## Band gaps of crystals of space group P-43m that contain sulfur

Table 1 gives calculated values of band gaps for 9 crystals of space group P-43m that contain sulfur. The calculations used HSE06 and were run in PySCF. The geometries used here come from an earlier relaxation with PBEsol. Mean atomic masses are fixed by the composition. They do not depend on the calculations.

| crystal | band gap (eV) | mean atomic mass (u) |
|---|---|---|
| CdHg3S4 | 0.57 | 105.30 |
| Hg4Te3S | 0.00 | 152.15 |
| Cd4TeS3 | 1.44 | 84.18 |
| Hg4TeS3 | 0.00 | 128.27 |
| NbCu3S4 | 2.75 | 51.47 |
| Cd3HgS4 | 1.43 | 83.26 |
| Cu4SO | 1.98 | 50.37 |
| TaCu3S4 | 3.02 | 62.48 |
| NbAg3S4 | 2.49 | 68.09 |

- Crystals with a higher mean atomic mass tend to have a smaller band gap.
- The trend does not hold for TaCu3S4 relative to Cu4SO. The mean atomic mass is higher for TaCu3S4 (62.48 u) than for Cu4SO (50.37 u). The band gap of TaCu3S4 (3.02 eV) is nonetheless larger than that of Cu4SO (1.98 eV).
- A mean band gap of 0.50 eV is found for the 4 crystals that contain mercury. The other crystals give a mean of 2.34 eV.